### Crystals with the Heusler structure that contain antimony compared by density and lattice parameter a

This table gathers the density and lattice parameter a of 6 crystals with the Heusler structure that contain antimony, all computed at the LDA level with GPAW 26.7.0.

```
crystal  density (g/cm³)  a (Å)
NaLi2Sb            3.570   6.66
LiAg2Sb            8.123   6.55
MgNi2Sb            8.032   6.02
HgPd2Sb           12.876   6.51
LuPd2Sb           11.879   6.58
Li2AgSb            6.248   6.37
```

The spread in lattice parameter a is bounded by MgNi2Sb, at 6.02 Å, and NaLi2Sb, at 6.66 Å. The lattice parameter a does not appear to follow the density in any recognisable way here.